Results for crystals that contain silicon: mean nearest-neighbour distance and transverse speed of sound

I calculated the mean nearest-neighbour distance and transverse speed of sound of 13 crystals that contain silicon with SevenNet-l3i5, using SevenNet, and the values are collected below.

| crystal | structure | mean nearest-neighbour distance (Å) | transverse speed of sound (km/s) |
|---|---|---|---|
| ZrTiSi2 | Pmc2_1 | 2.556 | 3.9 |
| Si3Ge | P-4m2 | 2.385 | 3.8 |
| ZrHf3Si2Ge2 | Pm | 2.625 | 2.4 |
| HfSiC2 | P6_3mc | 1.964 | 2.8 |
| ZrTi2NbSi8 | Cm | 2.524 | 3.9 |
| HfFeNiSi2 | Cccm | 2.364 | 2.7 |
| Si2Ge3Sn | Pmn2_1 | 2.446 | 2.5 |
| Ni3IrSi4 | Pmc2_1 | 2.320 | 2.5 |
| ZrSi | Cmcm | 2.615 | 3.4 |
| TiNbSi3Ge | C2 | 2.582 | 3.7 |
| ZrSi4C5 | I-4 | 1.916 | 4.8 |
| Si2Ge2PbC | Imm2 | 2.124 | 2.0 |
| Zr2SiGeO8 | I-4 | 1.803 | 3.9 |

The mean nearest-neighbour distance ranges from 1.803 Å for Zr2SiGeO8 to 2.625 Å for ZrHf3Si2Ge2. I find no clear link between the transverse speed of sound and the mean nearest-neighbour distance in this set.

Whether every crystal here can be made is not something these calculations show. Some of them exist only on paper.